## Density, formation energy and volume per atom of crystals of four elements

The table below lists the density, formation energy and volume per atom of 12 crystals of four elements, calculated with PBEsol in VASP. The mean atomic mass is not a result of the calculations but follows directly from the formula.

```
crystal        structure  density (g/cm³)  mean atomic mass (u)  formation energy (eV/atom)  volume per atom (Å³)
Al3Ga3Sb2As4        P3m1             4.64                  69.4                       −0.25                24.827
Al3In3Sb5P            Pm             4.90                  88.8                       −0.11                30.096
CuGeAsS              R3m             5.11                  60.8                       −0.22                19.764
Ba2FeNiF8             Cm             5.13                  45.1                       −2.85                14.585
AlGa5Sb4As2           Cm             5.26                  84.4                       −0.17                26.639
MgSnBiP       I2_12_12_1             5.31                  95.7                       −0.10                29.924
AlIn3C2O2           P3m1             5.82                  53.4                       −0.25                15.252
AlGa2In9N12         P31m             6.58                  57.0                       −0.19                14.375
SrCuPbO3            Imm2             7.73                  67.7                       −1.54                14.546
KLaTa2O6           Fm-3m             8.19                  63.6                       −2.88                12.891
BaGe2PbO6          Fm-3m             8.36                  58.6                       −1.86                11.639
Zr2TiTa5Si4         Cmm2            10.53                 104.0                       −0.67                16.396
```

Crystals with a higher density mostly have a smaller volume per atom. Zr2TiTa5Si4 goes against this trend. Its density is higher than that of AlGa2In9N12, 10.53 g/cm³ against 6.58 g/cm³. Yet its volume per atom is larger, 16.396 Å³ against 14.375 Å³. The atoms of Zr2TiTa5Si4 are heavier on average than those of AlGa2In9N12 (104.0 u against 57.0 u). Because density is mean atomic mass over volume per atom, this explains why Zr2TiTa5Si4 is denser despite its larger volume per atom. Averaged over the 3 crystals that contain antimony, the density is 4.93 g/cm³, compared with 6.97 g/cm³ for the rest.